## Birefringence and elastic constant C12 for a set of crystals of space group I4_1/amd

This table holds calculated birefringence and elastic constant C12 for 9 crystals of space group I4_1/amd. The calculations were done in VASP 6.6.1 at the PBEsol level.

```
crystal  birefringence, extraordinary less ordinary index  C12 (GPa)
LiYO2                                                0.01     126.00
ScNO4                                                0.30      36.79
ZrO2                                                −0.05     108.26
TiO2                                                −0.11     153.69
InPO4                                                0.07      39.83
ScAsO4                                               0.18      60.00
ScSbO4                                               0.24      88.19
YAsO4                                                0.14      43.43
ScPO4                                                0.14      44.29
```

On the whole, a higher birefringence goes together with a lower elastic constant C12 in this table. The tendency does not hold for ScSbO4 and InPO4. With 0.24 against 0.07, ScSbO4 has the higher birefringence, but with 88.19 GPa against 39.83 GPa, its elastic constant C12 is higher. Averaged over the 4 crystals that contain scandium, the elastic constant C12 is 57.32 GPa. The remaining crystals give a mean of 94.24 GPa.